### Minimum direct gaps across crystals that contain tin

For 11 crystals that contain tin, minimum direct gaps were calculated with HSE06 in the unnamed plane-wave code and are tabulated below. Before these calculations, each structure was relaxed with PBEsol. Mean atomic masses derive from the chemical formulas, not from the calculations.

```
crystal                    mean atomic mass (u)  minimum direct gap (eV)
HfSnPb2O6 (Pmm2)                             81                     3.78
TiNiSn (half-Heusler)                        75                     1.60
ZrSnPb2O6 (Amm2)                             72                     3.65
BaSnO3 (cubic perovskite)                    61                     3.04
HfSnO4 (Cmmm)                                60                     4.10
Ba2ZrSnO6 (P4/mmm)                           58                     4.34
SnO2 (rutile)                                50                     2.71
SnO2 (P2_1/c)                                50                     2.15
TiSn3O8 (I-42m)                              44                     3.65
MgZnSn2O6 (R3)                               42                     3.88
Si14GeSn (P-42m)                             37                     0.84
```

Sorting by minimum direct gap reveals no consistent pattern in the mean atomic mass. Extremes of minimum direct gap: Ba2ZrSnO6 at 4.34 eV and Si14GeSn at 0.84 eV.